Calculated elastic constant C11, maximum zone-centre phonon frequency without LO shift and effective electron mass of crystals that contain cadmium

The table below gives the elastic constant C11, maximum zone-centre phonon frequency without LO shift and effective electron mass of 10 crystals that contain cadmium, which I calculated with r2SCAN in VASP 6.6.1.

| crystal | structure | C11 (GPa) | max. phonon at Γ, no LO shift (cm⁻¹) | electron mass (mₑ) |
|---|---|---|---|---|
| MgAl4CdO8 | F-43m | 269.22 | 844.1 | 0.4 |
| TiCdN2 | I-42d | 204.47 | 795.0 | 0.7 |
| CdSiAs2 | I-42d | 105.13 | 386.2 | 0.1 |
| Be2Cd3Se4S | I-4m2 | 98.51 | 507.9 | 0.2 |
| AlCdSbSe | R3m | 89.01 | 343.2 | 0.1 |
| CdS | wurtzite | 84.50 | 296.5 | 0.2 |
| TiCdCu2Se4 | I-42m | 82.01 | 325.6 | 0.9 |
| Cd2SeS | P3m1 | 77.11 | 290.6 | 0.1 |
| Cd2TeSe | P3m1 | 65.09 | 173.5 | 0.1 |
| MgBeCd2Te4 | P3m1 | 60.07 | 454.1 | 0.1 |

The elastic constant C11 ranges from 60.07 GPa for MgBeCd2Te4 to 269.22 GPa for MgAl4CdO8. I see a general tendency for elastic constant C11 and maximum zone-centre phonon frequency without LO shift to increase together.

CdS goes against this. Its elastic constant C11 is higher than that of MgBeCd2Te4 (84.50 GPa against 60.07 GPa), yet its maximum zone-centre phonon frequency without LO shift is lower (296.5 cm⁻¹ against 454.1 cm⁻¹). Mean elastic constant C11: 82.35 GPa for the 5 crystals that contain selenium, 144.68 GPa for the rest.